Crystals of two elements: calculated density and mean nearest-neighbour distance

The density and mean nearest-neighbour distance in this table belong to 9 crystals of two elements and result from calculations with PBEsol in VASP 6.6.1. You do not need a calculation for the mean atomic mass, since the formula already gives it.

```
crystal,density (g/cm³),mean atomic mass (u),mean nearest-neighbour distance (Å)
TcO3 (ReO3 type),4.707,36.2,1.860
Ti5Si3 (P6_3/mcm),4.470,40.4,2.544
NiS (wurtzite),4.934,45.4,2.151
Sc2Ga (P6_3/mmc),4.477,53.2,2.838
MnNi2 (I4/mmm),9.263,57.4,2.425
AgIr (Cmmm),16.226,150.0,2.703
La3Tl (Cu3Au type),8.405,155.3,3.514
TaW7 (C2/m),19.147,183.5,2.724
Re3Pb (P4mm),18.125,191.5,2.590
```

TaW7 has the highest density in the table, 19.147 g/cm³, and Ti5Si3 has the lowest, 4.470 g/cm³. In general, a higher density goes with a higher mean atomic mass in this table. The tendency breaks for TcO3 and Ti5Si3. With 4.707 g/cm³ against 4.470 g/cm³, the density of TcO3 is higher, yet its mean atomic mass (36.2 u) is lower than that of Ti5Si3 (40.4 u). Ti5Si3 has the heavier atoms but a lower density than TcO3. The reason is the volume per atom, which is 15.0 Å³ for Ti5Si3 and 12.9 Å³ for TcO3.